### Computed density of states near the Fermi level, net spin moment per atom and degree of spin polarisation near the Fermi level for crystals of space group Amm2

Below are 9 crystals of space group Amm2, each with its density of states near the Fermi level, net spin moment per atom and degree of spin polarisation near the Fermi level as calculated with PBEsol in SIESTA. Before these calculations, we relax all crystal structures with PBE.

| crystal | DOS within 0.2 eV of the Fermi level (states/eV per atom) | net moment per atom (μB) | degree of spin polarisation (%) |
|---|---|---|---|
| MnFeCoPd | 0.9 | 2.195 | 61.6 |
| HfTiFe2H2 | 0.8 | 0.086 | 14.8 |
| MnFeNi3Pd3 | 0.7 | 1.207 | 50.3 |
| KScRu2O6 | 0.7 | 0.150 | 17.0 |
| NaLaRu2O6 | 0.6 | 0.107 | 6.0 |
| TiCrMo2B4 | 0.5 | 0.067 | 8.5 |
| Mg2ZnCuO4 | 0.5 | 0.125 | 88.5 |
| Cd3NiS4 | 0.4 | 0.225 | 54.9 |
| TaCr2CN2 | 0.4 | 0.101 | 29.4 |

The largest net spin moment per atom belongs to MnFeCoPd (2.195 μB), the smallest to TiCrMo2B4 (0.067 μB). A larger net spin moment per atom tends to go with a higher degree of spin polarisation near the Fermi level in this table. Counter to this tendency, the degree of spin polarisation near the Fermi level of MnFeNi3Pd3 (50.3 %) is lower than that of Mg2ZnCuO4 (88.5 %), even though the net spin moment per atom of MnFeNi3Pd3 is larger (1.207 μB vs 0.125 μB). The 3 crystals that contain iron have a mean net spin moment per atom of 1.163 μB, the others a mean of 0.129 μB.